# Results for crystals of space group Cm: volume per atom, band gap, density of states near the Fermi level and density

The table lists the volume per atom, band gap, density of states near the Fermi level and density of 15 crystals of space group Cm, as calculated at the PBEsol level with VASP 6.6.1.

```
crystal     volume per atom (Å³)  band gap (eV)  DOS within 0.2 eV of the Fermi level (states/eV per atom)  density (g/cm³)
Ti2FeSeO3                 12.186           0.00                                                       0.31             5.42
FeCo3Ni                   10.536           0.00                                                       1.02             9.18
V4GeSn3                   18.888           0.00                                                       0.92             6.95
TaVCr3N5                   8.577           0.00                                                       0.69             8.87
Al4Ni4CuIr                11.986           0.00                                                       0.42             8.29
Sn7C                      28.614           0.00                                                       0.26             6.12
Ti2FeSeS3                 15.129           0.00                                                       0.56             5.12
LaTi2RuO6                 11.750           0.00                                                       0.23             6.10
Ga3BSb3N                  21.507           0.00                                                       0.27             5.78
TaNbAl4Ni2                14.411           0.00                                                       0.75             7.19
HfSi4Ge5                  22.654           0.00                                                       0.16             4.79
Co2RhIr                   12.077           0.00                                                       1.43            14.20
GaGeSn2                   22.393           0.00                                                       0.43             7.04
AlIn4As3N2                21.517           0.00                                                       0.10             5.70
PtW2Si3                   14.108           0.00                                                       0.47            12.69
```

The density ranges from 4.79 g/cm³ for HfSi4Ge5 to 14.20 g/cm³ for Co2RhIr. Crystals with a higher density tend to have a higher density of states near the Fermi level as well.

Not every pair fits. For Sn7C the density is 6.12 g/cm³ and the density of states near the Fermi level is 0.26 states/eV per atom. For Ti2FeSeS3 they are 5.12 g/cm³ and 0.56 states/eV per atom. The density of states near the Fermi level of Sn7C is lower, although its density is higher. The mean density is 5.55 g/cm³ for the 3 crystals that contain titanium and 8.07 g/cm³ for those that do not.